### Computed change in volume per atom and density of states near the Fermi level of point defects in crystals that contain molybdenum

Calculations with PBE in VASP 6.6.1 give the change in volume per atom and density of states near the Fermi level of 8 point defects in crystals that contain molybdenum. The table collects the results.

```
crystal    crystal structure                                         defect  change in volume (%)  DOS within 0.4 eV of the Fermi level (states/eV per atom)
MoGe2                 I4/mmm                     Re-doped, cell of 27 atoms                -0.199                                                      0.264
NbMo2                   Fmmm                                       8.33% Ta                 0.040                                                      0.576
TaMoN2                  P3m1                                        6.25% C                 0.355                                                      0.315
Nb3Mo3N4                P4mm                                          25% C                 0.957                                                      0.450
MoP2                  Cmc2_1                     Sn-doped, cell of 36 atoms                 1.942                                                      0.228
WMoSi2Ge2               Amm2                                         25% Hf                 2.118                                                      0.257
MoN                 P6_3/mmc                                         25% Sb                16.268                                                      0.288
WMoN2                  P-6m2  25% O, +1% biaxial strain in the (0001) plane                18.210                                                      0.584
```

In this table, the change in volume per atom and the density of states near the Fermi level show no clear relation. We may divide the table into two groups. The 4 crystals that contain nitrogen have a mean change in volume per atom of 8.947 %. The others have one of 0.975 %.